Each of the 11 point defects in crystals that contain beryllium in this table comes with its maximum atomic spin moment and maximum gap near the Fermi level, as calculated with HSE06 in VASP 6.6.1. The crystal structures were relaxed beforehand with r2SCAN, a different method from the one used for these values.

<table>
<tr><th>crystal</th><th>crystal structure</th><th>defect</th><th>max. spin moment of an atom (μB)</th><th>max. gap near the Fermi level (eV)</th></tr>
<tr><td>BeO</td><td>wurtzite</td><td>H-doped, cell of 72 atoms</td><td>0.1</td><td>5.848</td></tr>
<tr><td>BeSe</td><td>zinc blende</td><td>Au-doped, cell of 54 atoms</td><td>0.2</td><td>2.417</td></tr>
<tr><td>CaBe2As2</td><td>P-3m1</td><td>As vacancy, cell of 44 atoms</td><td>0.1</td><td>1.133</td></tr>
<tr><td>Be3Cd3SeS5</td><td>P3m1</td><td>Be vacancy (site 3 of 3), cell of 35 atoms</td><td>0.4</td><td>2.077</td></tr>
<tr><td>MgBe4Se4S</td><td>Imm2</td><td>Sb-doped, cell of 50 atoms</td><td>0.3</td><td>1.748</td></tr>
<tr><td>BeS</td><td>zinc blende</td><td>Sb-doped, cell of 54 atoms</td><td>0.4</td><td>2.214</td></tr>
<tr><td>BeAg2SiS4</td><td>I-4</td><td>Sb-doped, cell of 40 atoms</td><td>0.1</td><td>1.234</td></tr>
<tr><td>BeCd3S4</td><td>P-43m</td><td>Sb-doped, cell of 32 atoms</td><td>0.4</td><td>1.210</td></tr>
<tr><td>BeSiN2</td><td>Pna2_1</td><td>In-doped, cell of 32 atoms</td><td>0.3</td><td>5.582</td></tr>
<tr><td>BeCd3SeS3</td><td>R3m</td><td>As-doped, cell of 32 atoms</td><td>0.3</td><td>1.453</td></tr>
<tr><td>NaBeAs</td><td>P6_3/mmc</td><td>Fe-doped, cell of 24 atoms</td><td>3.4</td><td>1.312</td></tr>
</table>

- Whatever the maximum atomic spin moment, the maximum gap near the Fermi level seems to go its own way in this table.
- The 6 crystals that contain sulfur have a mean maximum gap near the Fermi level of 1.656 eV, compared with 3.258 eV for the rest.
- No crystal in the table exceeds the maximum gap near the Fermi level of H-doped BeO, at 5.848 eV, and none falls below that of the As vacancy in CaBe2As2, at 1.133 eV.